### Films with (010) faces that contain arsenic: electron affinity and minimum direct gap

The table lists the electron affinity and minimum direct gap of 9 films with (010) faces that contain arsenic. All values were calculated with r2SCAN in GPAW.

```
crystal          crystal structure    film  electron affinity (eV)  minimum direct gap (eV)
Al2GaSb2As(010)               Imm2   6.4 Å                   4.795                    0.686
Al2GaAs3(010)                 Imm2  18.3 Å                   4.116                    1.940
Ga2InAs3(010)                 Imm2   6.2 Å                   4.849                    1.159
Ga3As2P(010)                  Imm2   5.9 Å                   4.804                    1.086
ZnSiAsP(010)                    Cc   7.7 Å                   4.598                    1.092
B3SbAs2(010)                  Imm2  10.5 Å                   4.649                    1.446
IrAs2(010)                  P2_1/c   6.1 Å                   4.586                    0.786
Ga4Sb3As(010)                   Cm  10.6 Å                   4.037                    0.800
AlIn2AsP2(010)                  Cm  10.3 Å                   4.092                    1.708
```

The minimum direct gap of Al2GaAs3(010) is the largest in this set, at 1.940 eV. At the other end, Al2GaSb2As(010) has a minimum direct gap of 0.686 eV. Minimum direct gap and electron affinity show no clear relation in this table. Splitting the table helps here. The 3 crystals that contain aluminium average 1.445 eV in minimum direct gap, and the rest average 1.062 eV.